Crystals of space group Pmmm that contain gold and their lattice parameter a, formation energy and density

The table holds calculated lattice parameter a, formation energy and density. It covers 11 crystals of space group Pmmm that contain gold. The calculations used LDA in VASP.

```
crystal,a (Å),formation energy (eV/atom),density (g/cm³)
AlAuPbAs2,3.6912,0.2034,7.3
TiMn2AuO4,2.9708,-1.4945,7.8
VMn2AuO4,2.9013,-1.2164,8.1
Mn2FeAuO4,2.9562,-0.9012,8.6
InAu3Se2,3.6969,0.3457,10.1
LiCdCo4Au2,2.6521,0.3241,11.8
LiCdNi4Au2,2.7547,0.0810,12.0
LiCdAu2Pd4,2.8386,-0.2450,13.0
LiCdAu2Rh4,2.7258,0.1443,13.1
Ni3Au,2.6418,0.0925,13.2
LiCdAu2Pt4,2.7738,-0.1650,17.5
```

InAu3Se2 has the largest lattice parameter a in the table, 3.6969 Å. Ni3Au has the smallest lattice parameter a, 2.6418 Å. The density and the lattice parameter a tend to move in opposite directions. A higher density usually comes with a smaller lattice parameter a.

An exception: LiCdAu2Pt4 has a higher density than LiCdCo4Au2 (17.5 g/cm³ against 11.8 g/cm³). Its lattice parameter a is larger all the same (2.7738 Å against 2.6521 Å). Likewise, the density of InAu3Se2, 10.1 g/cm³, is higher than that of TiMn2AuO4, 7.8 g/cm³. The lattice parameter a of InAu3Se2 is larger, however: 3.6969 Å compared with 2.9708 Å. Split the table. The 5 crystals that contain cadmium average 2.7490 Å in lattice parameter a. The others average 3.1430 Å.